This table holds estimated Vickers hardness and elastic constant C44 for 10 crystals of space group R3m. The values come from GFN1-xTB calculations in tblite.

\begin{tabular}{lrr}
\hline
crystal & estimated Vickers hardness (GPa) & C44 (GPa) \\
\hline
Al2In3As3P2 & 2.9 & 15.5 \\
Al4InP5 & 5.0 & 29.1 \\
In7As5P2 & 2.4 & 13.6 \\
AlGa3SbP3 & 4.7 & 28.5 \\
Al4SbAsP2 & 2.5 & 7.4 \\
Al2Ga3As4P & 4.6 & 27.2 \\
Al7As5P2 & 4.6 & 26.2 \\
Ga7As5P2 & 4.9 & 28.8 \\
GaIn6P7 & 4.0 & 23.7 \\
Ga2In3As4P & 2.6 & 10.2 \\
\hline
\end{tabular}

The highest estimated Vickers hardness belongs to Al4InP5, the lowest to In7As5P2. As a rule, a higher estimated Vickers hardness goes with a higher elastic constant C44 in this table.

Compare Al4SbAsP2 and In7As5P2: the estimated Vickers hardness is 2.5 GPa against 2.4 GPa, the elastic constant C44 7.4 GPa against 13.6 GPa, so Al4SbAsP2 combines a higher estimated Vickers hardness with an elastic constant C44 that is lower. Series with one element replaced down its group: Al7As5P2 4.6 GPa, Ga7As5P2 4.9 GPa, In7As5P2 2.4 GPa. The estimated Vickers hardness does not change monotonically.